### Calculated mean nearest-neighbour distance and density of states near the Fermi level for films with (11-20) faces that contain carbon

The table gives calculated values of the mean nearest-neighbour distance and density of states near the Fermi level for 10 films with (11-20) faces that contain carbon. The calculations were done in the unnamed plane-wave code with PBE.

```
crystal,crystal structure,film,mean nearest-neighbour distance (Å),DOS within 0.2 eV of the Fermi level (states/eV per atom)
Si5C3(11-20),R3m,6.4 Å,1.8375,0.23
WSi3C4(11-20),P3m1,4.7 Å,1.8380,0.24
Si2Ge5C3(11-20),R3m,5.2 Å,1.9989,0.30
NbSiC2(11-20),P3m1,8.0 Å,1.9241,0.34
SnC(11-20),P3m1,5.4 Å,1.8926,0.45
HfNb2VC4(11-20),R3m,6.3 Å,2.0703,0.46
MoSiC2(11-20),P3m1,4.7 Å,1.8698,0.48
TiNbInC(11-20),P-6m2,7.9 Å,2.3127,0.56
TiNbAlC(11-20),P6_3mc,7.7 Å,2.2563,0.63
Nb2WCN2(11-20),P3m1,4.4 Å,2.0922,0.75
```

Of the crystals in the table, TiNbInC(11-20) has the largest mean nearest-neighbour distance, at 2.3127 Å, and Si5C3(11-20) has the smallest mean nearest-neighbour distance, at 1.8375 Å. On the whole, the density of states near the Fermi level tends to be higher where the mean nearest-neighbour distance is larger. Si2Ge5C3(11-20) and MoSiC2(11-20) go against this tendency. Si2Ge5C3(11-20) has the larger mean nearest-neighbour distance of the two (1.9989 Å against 1.8698 Å), but its density of states near the Fermi level (0.30 states/eV per atom) is lower than that of MoSiC2(11-20) (0.48 states/eV per atom).